This table contains 10 films that contain mercury and their electron affinity and mean nearest-neighbour distance, each calculated with PBEsol in GPAW 26.7.0.

```
crystal           crystal structure    film  electron affinity (eV)  mean nearest-neighbour distance (Å)
Hg2TeSe(11-20)                  R3m   6.7 Å                   4.383                                 2.66
HgCdTe2(11-20)                 P3m1   6.9 Å                   3.854                                 2.76
Cd5HgTe3Se3(010)                 Cm   6.7 Å                   4.095                                 2.64
HgZnTe2(11-20)                  R3m   4.4 Å                   3.520                                 2.61
HgS(110)                zinc blende   8.3 Å                   4.842                                 2.49
CsYHgSe3(110)                  Cmcm  12.2 Å                   3.270                                 2.79
ZnHgS2(11-20)                   R3m   7.9 Å                   4.475                                 2.33
Hg2PBr(11-20)                   R3m   8.6 Å                   4.133                                 2.48
ZnCdHgTe3(11-20)               P3m1   6.7 Å                   3.825                                 2.68
HgGeSe2(100)                 Pmn2_1   9.8 Å                   4.992                                 2.44
```

The mean nearest-neighbour distance ranges from 2.33 Å for ZnHgS2(11-20) to 2.79 Å for CsYHgSe3(110). As a rule, though with exceptions, the crystals with a larger electron affinity have a smaller mean nearest-neighbour distance. The tendency does not hold for Hg2TeSe(11-20) and HgZnTe2(11-20). Although Hg2TeSe(11-20) has the larger electron affinity, 4.383 eV compared with 3.520 eV, its mean nearest-neighbour distance of 2.66 Å is larger than the 2.61 Å of HgZnTe2(11-20).